## Films with (11-20) faces that contain phosphorus compared by electron affinity and band gap

Each row is one of 10 films with (11-20) faces that contain phosphorus. The columns give electron affinity and band gap. Every value was calculated with PBE, using Quantum ESPRESSO 7.5.

\begin{tabular}{lrrrr}
\hline
crystal & crystal structure & film & electron affinity (eV) & band gap (eV) \\
\hline
GaIn2As2P(11-20) & P3m1 & 6.3 Å & 4.48 & 0.60 \\
AlGa2P3(11-20) & P3m1 & 9.7 Å & 4.42 & 1.04 \\
Al5AsP4(11-20) & R3m & 7.9 Å & 4.33 & 1.33 \\
Al2In2P3N(11-20) & – & 8 Å, N at the surface & 4.31 & 0.81 \\
GaIn2SbP2(11-20) & P3m1 & 8.5 Å & 3.95 & 0.91 \\
AlP(11-20) & wurtzite & 11.7 Å & 3.88 & 1.89 \\
Al2Ga3AsP4(11-20) & R3m & 3.9 Å & 3.72 & 1.98 \\
AlGa2In2P5(11-20) & R3m & 4.0 Å & 3.67 & 1.96 \\
Ga2PN(11-20) & P3m1 & 3.6 Å & 3.14 & 2.30 \\
BaMg2P2(11-20) & P-3m1 & 13.2 Å & 2.61 & 1.46 \\
\hline
\end{tabular}

Sorting by band gap roughly reverses the order by electron affinity. The crystals with a larger band gap mostly show a smaller electron affinity. Al2Ga3AsP4(11-20) and BaMg2P2(11-20) form an exception. Al2Ga3AsP4(11-20) has a larger band gap (1.98 eV against 1.46 eV). Its electron affinity is larger all the same (3.72 eV against 2.61 eV). At the top of the electron affinity range is GaIn2As2P(11-20), with 4.48 eV. At the bottom is BaMg2P2(11-20), with 2.61 eV.